**Minimum direct gaps calculated for crystals of three elements**

The table lists the minimum direct gaps of 13 crystals of three elements, calculated with GLLB-SC in GPAW 26.7.0. All calculations start from structures relaxed with r2SCAN+rVV10. Unlike the other columns, the mean atomic mass requires no calculation beyond the formula.

```
crystal   structure  mean atomic mass (u)  minimum direct gap (eV)
SiHCl2       P2_1/c                    25                    7.380
AlB2N3         C2/m                    15                    5.264
GaBN2          Aem2                    27                    5.029
HfSnO3          R-3                    69                    4.790
Hg2MoO4        C2/c                    80                    2.764
Ga2SeS        P-6m2                    63                    2.139
W2TeSe3        P3m1                   122                    1.399
Sn2TeSe      Pmn2_1                   111                    1.211
InGeTe3       P-31m                   114                    1.188
Pb2TeSe      Pmn2_1                   155                    1.095
Pb4Se3S        Pmm2                   137                    0.915
GeSb4Te7      P-3m1                   121                    0.552
Ge2P2Te5      P-3m1                    94                    0.455
```

The minimum direct gap and the mean atomic mass tend to run in opposite directions: a larger minimum direct gap usually comes with a lower mean atomic mass. The tendency fails for W2TeSe3 and Ge2P2Te5. Although W2TeSe3 has the larger minimum direct gap, 1.399 eV against 0.455 eV, its mean atomic mass of 122 u is higher than the 94 u of Ge2P2Te5. The same holds for Pb2TeSe relative to GeSb4Te7: the minimum direct gap is larger for Pb2TeSe (1.095 eV vs. 0.552 eV), whereas the mean atomic mass is higher (155 u vs. 121 u). Averaged over the 6 crystals that contain tellurium, the minimum direct gap is 0.983 eV, compared with 4.040 eV for the rest.